## Surface energy and work function of films with (100) faces that contain ruthenium

Below are 8 films with (100) faces that contain ruthenium with their surface energy and work function, calculated with r2SCAN using VASP 6.6.1.

```
crystal        crystal structure    film  surface energy (J/m²)  work function (eV)
RuWO4(100)                  Cmmm  10.2 Å                  1.824                5.73
Al3Ru4Mo(100)             I4/mmm   6.4 Å                  2.670                4.86
RuC2(100)                   Pmmn   3.8 Å                  3.284                4.77
Al2Ru(100)                  Fddd   8.2 Å                  2.610                4.67
Nb7Ru(100)                I4/mmm   9.1 Å                  2.383                4.45
YRu2Si2(100)              I4/mmm   6.2 Å                  2.388                4.40
RuMo(100)                     C2  14.0 Å                  2.850                4.25
In3Ru(100)              P4_2/mnm  17.5 Å                  1.524                4.05
```

Of all entries, RuC2(100) has the highest surface energy (3.284 J/m²) and In3Ru(100) the lowest surface energy (1.524 J/m²). Knowing the surface energy of a crystal in this table says little about its work function.